Comparing band gaps across crystals that contain lithium

For 8 crystals that contain lithium, the band gaps were calculated with BLYP. The calculations were done in SIESTA. The table shows the results. The crystal structures had been relaxed with PBEsol before these calculations. Unlike the other values, the mean atomic mass is not a result of the calculations. It is taken from the formula.

\begin{tabular}{lrrr}
\hline
crystal & structure & mean atomic mass (u) & band gap (eV) \\
\hline
LiMgBi & half-Heusler & 80.1 & 0.00 \\
Li2Pt3B & P4\_332 & 101.7 & 0.00 \\
LiSc & P4/nmm & 25.9 & 0.00 \\
LiNb2O5 & Cmmm & 34.1 & 0.00 \\
LiFeN & P6\_3mc & 25.6 & 0.15 \\
LiFePO4 & Pnma & 22.5 & 0.22 \\
LiGaSe2 & Ibam & 58.7 & 1.65 \\
Li2TaNbO6 & Pmm2 & 38.4 & 1.79 \\
\hline
\end{tabular}

I could not find a clear trend between the band gap and the mean atomic mass in this table.